### Elastic constant C44, elastic constant C33, mean nearest-neighbour distance and bulk modulus of crystals that contain vanadium

This table holds calculated values of the elastic constant C44, elastic constant C33, mean nearest-neighbour distance and bulk modulus for 13 crystals that contain vanadium. All calculations used SevenNet-l3i5 and were run in SevenNet. The calculations do not establish that all of these crystals can be made, and a few of them exist only on paper.

```
crystal      structure  C44 (GPa)  C33 (GPa)  mean nearest-neighbour distance (Å)  bulk modulus (GPa)
TiV4CN4           P3m1      117.5      829.5                                2.054                 328
Nb3VCN3           P3m1      103.3      770.1                                2.191                 327
HfTi3VN5           R3m      133.6      424.2                                2.128                 276
VWN                R3m       25.0      320.3                                2.057                 260
Ta3V3C2N            P3       93.1      342.6                                2.059                 256
V2MnFe          P4/mmm       36.3      300.7                                2.483                 246
Hf3V3Al6C10      P-3m1      132.1      353.4                                2.075                 199
Ca2TiVO6        P4/mmm       77.8      264.4                                2.091                 172
VFeNi3Pd3        P-4m2       79.1      221.7                                2.587                 159
ZrVC               R3m       25.5      177.7                                2.103                 151
VPbSeO2         P4/mmm       16.9       44.0                                2.265                  73
Li2VSe2          P-4m2       12.7       47.0                                2.550                  31
Li3VTe3S           R3m        5.9       22.4                                2.378                  12
```

In most cases, the crystal with the higher elastic constant C33 also has the higher bulk modulus. Compare Hf3V3Al6C10 and VWN: Hf3V3Al6C10 has a higher elastic constant C33, 353.4 GPa against 320.3 GPa, and still its bulk modulus of 199 GPa is lower than the 260 GPa of VWN.